**Table of calculated band gap, volume per atom and lattice parameter c: crystals of space group P31m that contain carbon**

Using CP2K with LDA, we calculated the band gap, volume per atom and lattice parameter c of 6 crystals of space group P31m that contain carbon. The table summarizes the values.

```json
[
  {"crystal": "Si5GeSn3C9", "band gap (eV)": 0.9, "volume per atom (Å³)": 11.90, "c (Å)": 7.9233},
  {"crystal": "SiGe5Sn3C9", "band gap (eV)": 1.3, "volume per atom (Å³)": 12.54, "c (Å)": 8.0577},
  {"crystal": "Si6GeC5", "band gap (eV)": 1.5, "volume per atom (Å³)": 11.44, "c (Å)": 5.2325},
  {"crystal": "Si5GeC6", "band gap (eV)": 2.3, "volume per atom (Å³)": 10.30, "c (Å)": 5.0504},
  {"crystal": "Si5SnC6", "band gap (eV)": 2.3, "volume per atom (Å³)": 10.82, "c (Å)": 5.1300},
  {"crystal": "Ge5SnC6", "band gap (eV)": 2.5, "volume per atom (Å³)": 12.01, "c (Å)": 5.3172}
]
```

Of the crystals in the table, SiGe5Sn3C9 has the largest volume per atom, at 12.54 Å³, and Si5GeC6 has the smallest, at 10.30 Å³. The lattice parameter c and the volume per atom mostly move in the same direction. A crystal with a larger lattice parameter c usually also has a larger volume per atom. Compare Si5GeSn3C9 and Ge5SnC6: the lattice parameter c is larger for Si5GeSn3C9 (7.9233 Å as opposed to 5.3172 Å), yet the volume per atom of Si5GeSn3C9 is smaller, at 11.90 Å³ against 12.01 Å³.